Basal-plane Drude plasma energy and lattice parameter c in crystals of the WC type

The basal-plane Drude plasma energy and lattice parameter c shown here were calculated for 9 crystals of the WC type with VASP at the PBEsol level.

| crystal | basal-plane Drude plasma energy (eV) | c (Å) |
|---|---|---|
| AuRu | 6.3 | 4.596 |
| AgSb | 9.0 | 4.529 |
| AlRu | 5.2 | 3.876 |
| PtRu | 6.9 | 4.382 |
| MgRu | 5.9 | 4.399 |
| AgPt | 7.7 | 4.750 |
| PtTe | 4.1 | 3.151 |
| ZrTi | 3.8 | 4.857 |
| PtIr | 7.2 | 4.495 |

The highest basal-plane Drude plasma energy belongs to AgSb with 9.0 eV, the lowest basal-plane Drude plasma energy to ZrTi with 3.8 eV. The table shows no clear relation between basal-plane Drude plasma energy and lattice parameter c.